**Point defects in crystals that contain hafnium compared by distance to the site's neighbours and density of states near the Fermi level**

We calculate the distance to the site's neighbours and density of states near the Fermi level of 12 point defects in crystals that contain hafnium. We use PBEsol and run the calculations in the unnamed code. The table below shows the results.

```
crystal     crystal structure                                           defect  mean distance to neighbours (Å)  DOS within 0.4 eV of the Fermi level (states/eV per atom)
ZrHfSn                  P-62m                       Nb-doped, cell of 27 atoms                           2.7929                                                       0.57
Hf2Ta3C5                 R-3m                                          6.67% N                           2.2882                                                       0.26
ZrHf2C2                  R-3m                        N-doped, cell of 35 atoms                           2.2827                                                       0.48
Hf4Nb2CN5                P3m1                                         16.7% Sn                           2.2515                                                       0.29
Hf2Cu                  I4/mmm  25% Zr, −0.8% biaxial strain in the (001) plane                           2.9966                                                       0.63
SrHfP2                   R-3m                       Ba-doped, cell of 28 atoms                           3.0363                                                       0.18
Zr2HfTi2N5               C2/m                                           25% Ta                           2.1947                                                       0.38
Hf2CN                    R-3m                                          6.25% P                           2.4255                                                       0.22
Hf2Ti2NbN5                R3m                                           25% Zr                           2.2448                                                       0.37
HfNi2             cubic Laves                       Zr-doped, cell of 24 atoms                           2.8723                                                       0.78
Hf3TiC4                  C2/m                       Zr-doped, cell of 32 atoms                           2.3015                                                       0.15
HfTi3N4                  C2/m                                          6.25% O                           2.2372                                                       0.40
```

The density of states near the Fermi level neither rises nor falls in any clear way with the distance to the site's neighbours here. Compare N-doped ZrHf2C2 with Zr-doped Hf3TiC4. The distance to the site's neighbours is almost equal (2.2827 Å and 2.3015 Å). The density of states near the Fermi level is not (0.48 states/eV per atom and 0.15 states/eV per atom). The mean density of states near the Fermi level is 0.28 states/eV per atom for the 5 crystals that contain carbon and 0.47 states/eV per atom for all others.